# Computed transverse speed of sound and mean nearest-neighbour distance for crystals that contain nickel

Using EAM in LAMMPS, we computed the transverse speed of sound and mean nearest-neighbour distance of 11 crystals that contain nickel. The table summarizes what came out.

| crystal | structure | transverse speed of sound (km/s) | mean nearest-neighbour distance (Å) |
|---|---|---|---|
| Fe2NiPt | R3m | 1.87 | 2.528 |
| Fe6Co6NiPt | P4mm | 2.63 | 2.449 |
| Co2NiPt | Amm2 | 2.10 | 2.516 |
| Co2Ni5Pt | I4/mmm | 2.56 | 2.511 |
| Fe3Ni8Pt | Pmmm | 2.53 | 2.493 |
| Co3Ni3Cu2 | P4mm | 2.85 | 2.509 |
| CoNi2Pt3 | C2/m | 1.92 | 2.598 |
| Fe2CoNi | Imm2 | 2.28 | 2.512 |
| Fe2CoNi4Pt | Pmm2 | 2.35 | 2.501 |
| Co2NiPd | Cmmm | 2.47 | 2.582 |
| Ni5Pd | P-3m1 | 2.57 | 2.509 |

The highest transverse speed of sound in the table belongs to Co3Ni3Cu2, and the lowest transverse speed of sound belongs to Fe2NiPt. The table shows an inverse tendency between mean nearest-neighbour distance and transverse speed of sound. A larger mean nearest-neighbour distance mostly comes with a lower transverse speed of sound. A counterexample: Co2Ni5Pt (mean nearest-neighbour distance 2.511 Å, transverse speed of sound 2.56 km/s) and Fe2CoNi4Pt (mean nearest-neighbour distance 2.501 Å, transverse speed of sound 2.35 km/s). The mean nearest-neighbour distance of Co2Ni5Pt is larger, yet its transverse speed of sound is higher. Co3Ni3Cu2 and Fe3Ni8Pt form a further exception. Co3Ni3Cu2 has 2.509 Å for its mean nearest-neighbour distance and Fe3Ni8Pt has 2.493 Å, so the mean nearest-neighbour distance of Co3Ni3Cu2 is larger. Even so, Co3Ni3Cu2 has a transverse speed of sound of 2.85 km/s, which is higher than the 2.53 km/s of Fe3Ni8Pt. Although the mean nearest-neighbour distance of Co2NiPt (2.516 Å) almost matches that of Co2Ni5Pt (2.511 Å), the transverse speed of sound does not: 2.10 km/s against 2.56 km/s.